### Maximum atomic spin moments of crystals that contain rhodium

Here are 6 crystals that contain rhodium. Their maximum atomic spin moments were calculated with WC in GPAW. The crystal structures used here were relaxed with r2SCAN first. Mean atomic mass comes straight from the formula, not from the calculations.

```
crystal                mean atomic mass (u)  max. spin moment of an atom (μB)
Al4CoPtRh2 (P4/mmm)                    71.0                             0.530
Co3RhRu (Cm)                           76.2                             1.388
Co2NiRhRu (Cm)                         76.1                             1.400
CrRh3 (Cu3Au type)                     90.2                             1.758
MnRhAs (P-62m)                         77.6                             3.333
MnRhSb (half-Heusler)                  93.2                             3.471
```

A larger maximum atomic spin moment usually goes with a higher mean atomic mass. Co2NiRhRu breaks the pattern relative to Co3RhRu, with a larger maximum atomic spin moment (1.400 μB vs 1.388 μB) but a lower mean atomic mass (76.1 u vs 76.2 u). The maximum atomic spin moment averages 1.106 μB over the 3 crystals that contain cobalt and 2.854 μB over the rest. The largest maximum atomic spin moment belongs to MnRhSb (3.471 μB) and the smallest to Al4CoPtRh2 (0.530 μB).